The following table holds calculated shear modulus, elastic constant C44 and formation energy for 7 crystals of three elements. The calculations used revPBE+D3(BJ) and were run in CP2K.

| crystal | structure | shear modulus (GPa) | C44 (GPa) | formation energy (eV/atom) |
|---|---|---|---|---|
| CsPbBr3 | cubic perovskite | 9.6 | 5 | -1.5396 |
| RbPbBr3 | cubic perovskite | 9.1 | 4 | -1.4792 |
| KPbBr3 | cubic perovskite | 8.8 | 4 | -1.4220 |
| TlPbBr3 | cubic perovskite | 8.7 | 3 | -1.0829 |
| Cd5TeSe4 | I-4m2 | 11.8 | 17 | -0.4571 |
| Al2AsP | R3m | 46.2 | 40 | -0.4533 |
| In2SbP | R3m | 22.8 | 20 | -0.0426 |

As a tendency, the shear modulus is higher in those crystals whose elastic constant C44 is higher. The 4 crystals that contain lead have a mean shear modulus of 9.1 GPa, the others one of 26.9 GPa.